The following table gives 12 crystals of the CsCl type together with their lattice parameter a, maximum zone-centre phonon frequency without LO shift and density of states near the Fermi level, as obtained from r2SCAN+rVV10 calculations run in VASP.

```
crystal,a (Å),"max. phonon at Γ, no LO shift (cm⁻¹)",DOS within 0.2 eV of the Fermi level (states/eV per atom)
MgPd,3.14,248.8,0.41
CoPt,3.01,202.2,0.77
LiMg,3.42,369.9,0.38
ZnAu,3.14,145.5,0.23
AlNi,2.86,314.5,0.40
MgSc,3.59,271.6,1.05
HfPb,3.58,119.8,1.08
LuAu,3.48,89.8,0.44
FePd,3.03,183.9,1.09
AlPt,3.06,229.3,0.31
MgAu,3.26,207.2,0.26
MgAg,3.29,212.4,0.27
```

There is no obvious tendency connecting density of states near the Fermi level and maximum zone-centre phonon frequency without LO shift in this table, so one cannot be used to guess the other. It helps to split the table in two. Of the crystals, 3 contain gold, and their mean density of states near the Fermi level is 0.31 states/eV per atom, whereas the other crystals have a mean of 0.64 states/eV per atom.